Table of mean nearest-neighbour distance, surface energy and work function for films with (0001) faces

This table holds calculated mean nearest-neighbour distance, surface energy and work function for 14 films with (0001) faces. The method is PBEsol, the program GPAW.

```
crystal      crystal structure    film  mean nearest-neighbour distance (Å)  surface energy (J/m²)  work function (eV)
SrIn3(0001)           P6_3/mmc   5.0 Å                               3.2244                    0.6                3.48
Zr(0001)                   hcp  15.4 Å                               3.0694                    1.8                4.29
Ag(0001)                   hcp  18.8 Å                               2.8489                    1.0                4.63
Al(0001)              P6_3/mmc  11.7 Å                               2.8367                    1.0                4.16
Ti(0001)                   hcp  13.7 Å                               2.7526                    2.2                4.51
Rh(0001)                   hcp  10.8 Å                               2.6479                    2.3                5.34
TaGe2(0001)             P6_222   4.5 Å                               2.6216                    1.8                4.38
NbSi2(0001)             P6_222   4.4 Å                               2.5434                    2.4                4.37
Cu(0001)                   hcp   8.2 Å                               2.5192                    1.6                4.91
MoSi2(0001)             P6_222  13.1 Å                               2.5032                    2.3                4.26
VSi2(0001)              P6_222  12.6 Å                               2.4725                    2.4                4.20
Co3W(0001)            P6_3/mmc   6.1 Å                               2.4571                    3.2                5.21
NbMo3(0001)               R-3m   3.7 Å                               2.4531                    3.1                3.90
CrSi2(0001)             P6_222  10.5 Å                               2.3931                    2.1                4.33
```

Co3W(0001) has the highest surface energy, 3.2 J/m², and SrIn3(0001) the lowest, 0.6 J/m². Crystals with a larger mean nearest-neighbour distance mostly have a lower surface energy. NbSi2(0001) and CrSi2(0001) run against this: NbSi2(0001) has the larger mean nearest-neighbour distance (2.5434 Å against 2.3931 Å), yet its surface energy is higher (2.4 J/m² against 2.1 J/m²).